**Table of formation energy, Young's modulus and transverse speed of sound for crystals that contain bismuth**

This page collects the formation energy, Young's modulus and transverse speed of sound of 9 crystals that contain bismuth, as calculated with PBE in the unnamed plane-wave code.

| crystal | formation energy (eV/atom) | Young's modulus (GPa) | transverse speed of sound (km/s) |
|---|---|---|---|
| OsBiP (Pmn2_1) | -0.01 | 204 | 2.60 |
| Nb6BiSb (Pm-3) | -0.14 | 192 | 2.75 |
| RuBiO3 (R3c) | -0.89 | 139 | 2.32 |
| LaGaBi2O6 (R3) | -1.81 | 91 | 2.09 |
| KHf2BiO6 (C2/m) | -2.52 | 90 | 2.35 |
| NbBiO4 (Pnna) | -2.11 | 61 | 1.79 |
| AlInBiAs (Pm) | -0.10 | 56 | 1.95 |
| Pd2BiAs (P-6m2) | -0.24 | 39 | 1.16 |
| Ga4Bi3Sb (I4mm) | 0.04 | 31 | 1.21 |

Nb6BiSb has the highest transverse speed of sound in the table, at 2.75 km/s, while Pd2BiAs has the lowest transverse speed of sound, at 1.16 km/s. Broadly speaking, crystals whose Young's modulus is higher mostly have a higher transverse speed of sound too. This does not hold for OsBiP and Nb6BiSb. The Young's modulus of OsBiP is higher (204 GPa against 192 GPa), but its transverse speed of sound of 2.60 km/s is lower than the 2.75 km/s of Nb6BiSb.